## Formation energy and minimum direct gap for a set of crystals that contain titanium

The formation energy and minimum direct gap in this table were calculated for 10 crystals that contain titanium with r2SCAN. The calculations were run in the unnamed code.

```
crystal	formation energy (eV/atom)	minimum direct gap (eV)
SrCaTi2O6 (Cmmm)	-3.429	2.580
Ba2SrTi3O9 (P4mm)	-3.424	2.723
BaSrTi2O6 (Fm-3m)	-3.423	2.214
BaTiO3 (P4mm)	-3.410	2.706
Sr6TiO8 (Fm-3m)	-3.079	3.787
K2TiMoO6 (Amm2)	-2.505	1.908
Ti2SiPbO6 (P4/mmm)	-2.197	2.027
Ti2SnPb3O9 (P4/mmm)	-2.191	2.078
Ti2InNi2P (R3m)	-0.618	0.281
TiSi5C6 (P3m1)	-0.305	1.734
```

Among these crystals, TiSi5C6 has the highest formation energy, at −0.305 eV/atom, and SrCaTi2O6 the lowest, at −3.429 eV/atom. Crystals with a larger minimum direct gap mostly have a lower formation energy. For Sr6TiO8 (minimum direct gap 3.787 eV, formation energy −3.079 eV/atom) and SrCaTi2O6 (minimum direct gap 2.580 eV, formation energy −3.429 eV/atom), the tendency fails: the larger minimum direct gap belongs to Sr6TiO8, yet its formation energy is higher. For the 4 crystals in the table that contain strontium, the mean formation energy comes to −3.339 eV/atom. The remaining crystals have a mean of −1.871 eV/atom.